Computed values of mean nearest-neighbour distance and density across crystals of space group P3m1

The table below lists the mean nearest-neighbour distance and density of 17 crystals of space group P3m1, calculated with revTPSS in VASP 6.6.1. The mean atomic mass listed in the table is not a result of the calculations but follows directly from the chemical formula. These results do not demonstrate that all of the crystals can be made, and some exist only as hypothetical structures.

\begin{tabular}{lrrr}
\hline
crystal & mean nearest-neighbour distance (Å) & density (g/cm³) & mean atomic mass (u) \\
\hline
AlGa2AsN2 & 2.023 & 5.2 & 44.89 \\
Ga2AsN & 2.098 & 5.7 & 57.09 \\
Al2AsP & 2.399 & 3.1 & 39.96 \\
MgCdTe2 & 2.819 & 4.7 & 97.98 \\
GaIn2P3 & 2.459 & 4.5 & 65.38 \\
In2SbP & 2.637 & 5.2 & 95.59 \\
GaIn2N3 & 2.059 & 6.6 & 56.90 \\
GaInSb2 & 2.703 & 5.6 & 107.02 \\
ZrTiVN3 & 2.135 & 6.4 & 38.68 \\
Ga2PN & 2.073 & 4.9 & 46.11 \\
CsLiSO & 2.161 & 3.0 & 46.98 \\
InAlN2 & 1.957 & 5.4 & 42.45 \\
AlGaInAs3 & 2.483 & 4.9 & 72.72 \\
In3AsP2 & 2.575 & 5.0 & 80.22 \\
AlGaInP3 & 2.394 & 3.8 & 50.74 \\
AlGaInSb3 & 2.689 & 5.1 & 96.13 \\
Si3Sn & 2.421 & 3.6 & 50.74 \\
\hline
\end{tabular}

- A higher mean atomic mass mostly goes together with a larger mean nearest-neighbour distance in this table.
- Not every pair follows the trend, however. GaIn2N3 has a higher mean atomic mass than Al2AsP, with 56.90 u compared with 39.96 u, but its mean nearest-neighbour distance of 2.059 Å is smaller than the 2.399 Å of Al2AsP.
- At the two ends of the range in mean nearest-neighbour distance are InAlN2, with 1.957 Å, and MgCdTe2, with 2.819 Å.